For 16 crystals that contain gallium I calculated the density, mean nearest-neighbour distance and formation energy with SevenNet-0, using SevenNet 0.13.0, and collected the results in the table below.

| crystal | structure | density (g/cm³) | mean nearest-neighbour distance (Å) | formation energy (eV/atom) |
|---|---|---|---|---|
| Ga2InN3 | P3m1 | 6.244 | 1.99 | −0.25 |
| Zn3GaInO6 | R3m | 5.854 | 2.00 | −1.60 |
| GdGaO3 | R-3c | 7.899 | 2.05 | −2.66 |
| InGaZnO4 | Imma | 6.174 | 2.05 | −1.65 |
| YScGa2N4 | Cm | 5.848 | 2.15 | −0.93 |
| ScGaN2 | P4/mmm | 5.504 | 2.21 | −1.03 |
| Ga7As2P3N2 | Cm | 4.766 | 2.23 | −0.24 |
| Sc2GaIn3N6 | P4mm | 6.737 | 2.23 | −0.52 |
| GaCo4Bi | P-6m2 | 10.373 | 2.43 | 0.23 |
| GaIn2P3 | Imm2 | 4.444 | 2.45 | −0.27 |
| Sc2Al2GaAs5 | Imm2 | 3.848 | 2.50 | −0.63 |
| ScAl2GaAs4 | I4/mmm | 4.972 | 2.68 | −0.48 |
| AlGa3InSb5 | Imm2 | 5.081 | 2.72 | −0.14 |
| Ga2Pt8Te | P4/mmm | 16.479 | 2.76 | −0.34 |
| AlGa | Cm | 4.602 | 2.85 | 0.03 |
| Ga3Ag | P6_3/mmc | 7.060 | 2.91 | 0.04 |

Of all the entries, Sc2Al2GaAs5 has the lowest density (3.848 g/cm³), while Ga2Pt8Te has the highest (16.479 g/cm³). For these crystals, knowing the density doesn't tell you much about the mean nearest-neighbour distance.